Calculations with MACE-MPA-0, carried out in MACE 0.3.16, provide the outward shift of the neighbours, defect formation energy and maximum shift of a host atom of the 14 point defects in crystals that contain lutetium listed below.

```
crystal    crystal structure                                                               defect  mean outward shift of neighbours (Å)  defect formation energy (eV)  max. shift of a host atom (Å)
LuSi2                 P6/mmm                                         Si vacancy, cell of 35 atoms                                 -0.81                        -1.258                            0.8
LuNi2Si2              I4/mmm  Ni vacancy, −1% biaxial strain in the (001) plane, cell of 24 atoms                                 -0.14                         1.669                            0.1
LuPd3             Cu3Au type                                         Lu vacancy, cell of 31 atoms                                 -0.05                         1.347                            0.0
LuAl2            cubic Laves                                         Al vacancy, cell of 23 atoms                                 -0.04                         1.611                            0.0
LuScSi2O7                 C2                            O vacancy (site 2 of 4), cell of 32 atoms                                 -0.03                         6.402                            0.7
LuTiSi                P4/nmm                                  Si-on-Ti antisite, cell of 24 atoms                                 -0.03                         0.097                            0.2
LuTaO4                  C2/c                            O vacancy (4-fold site), cell of 23 atoms                                  0.02                         6.113                            0.2
LuGa3             Cu3Au type                                  Lu-on-Ga antisite, cell of 32 atoms                                  0.05                         2.761                            0.1
LuPO4               I4_1/amd                                         Lu vacancy, cell of 35 atoms                                  0.08                        15.497                            0.1
LuAl8Cu4              I4/mmm                                  Lu-on-Cu antisite, cell of 26 atoms                                  0.13                         2.094                            0.2
NaLuSeS               I4_1md                                  Na-on-Lu antisite, cell of 32 atoms                                  0.14                         3.379                            0.2
Lu2O3                   Ia-3                                          O vacancy, cell of 39 atoms                                  0.19                         5.175                            0.2
La2LuScO6                 Pm                            O vacancy (site 1 of 6), cell of 29 atoms                                  0.22                         5.109                            0.3
RbLuO2                  R-3m                                         Lu vacancy, cell of 27 atoms                                  0.34                        12.807                            0.3
```

The data indicate that defect formation energy and outward shift of the neighbours tend to increase together. A higher defect formation energy is mostly accompanied by a larger outward shift of the neighbours. This does not hold for the O vacancy in LuScSi2O7 and the Lu-on-Cu antisite in LuAl8Cu4. The defect formation energy is 6.402 eV for the O vacancy in LuScSi2O7 and 2.094 eV for the Lu-on-Cu antisite in LuAl8Cu4, whereas the outward shift of the neighbours is -0.03 Å for the O vacancy in LuScSi2O7 and 0.13 Å for the Lu-on-Cu antisite in LuAl8Cu4, so that the outward shift of the neighbours of the O vacancy in LuScSi2O7 is smaller. The defects are neutral, and their energies refer to atoms exchanged with the pure elements.